## Calculated electron affinity and band gap of films that contain indium

I calculated electron affinity and band gap for 7 films that contain indium with PBEsol+D3(BJ), using Quantum ESPRESSO. The results are collected in the table below. Before these calculations, I had relaxed the crystal structures with PBEsol.

\begin{tabular}{lrrrr}
\hline
crystal & crystal structure & film & electron affinity (eV) & band gap (eV) \\
\hline
In2SbAs(110) & – & 9 Å, As at the surface & 4.10 & 0.63 \\
InSb(110) & – & 9 Å, Sb at the surface & 3.86 & 0.69 \\
GaInAs2(100) & – & 12 Å, As at the surface & 4.11 & 0.89 \\
Ga3In3SbAs5(100) & – & 12 Å, Sb at the surface & 3.97 & 0.91 \\
Ga2InN3(110) & Cmc2\_1 & 9.9 Å & 4.48 & 1.03 \\
In2O3(0001) & R-3c & 9.7 Å & 5.11 & 1.43 \\
InHO2(100) & Pmn2\_1 & 9.9 Å & 4.87 & 1.68 \\
\hline
\end{tabular}

- Of all the crystals, In2O3(0001) has the largest electron affinity, at 5.11 eV, and InSb(110) has the smallest, at 3.86 eV.
- As a rule, the electron affinity is larger where the band gap is larger, though not in every case.
- This does not hold for InSb(110) and In2SbAs(110). Although InSb(110) has the larger band gap (0.69 eV against 0.63 eV), its electron affinity of 3.86 eV is smaller than that of In2SbAs(110), 4.10 eV.
- The 3 crystals that contain antimony have a mean electron affinity of 3.98 eV. The others have a mean of 4.64 eV.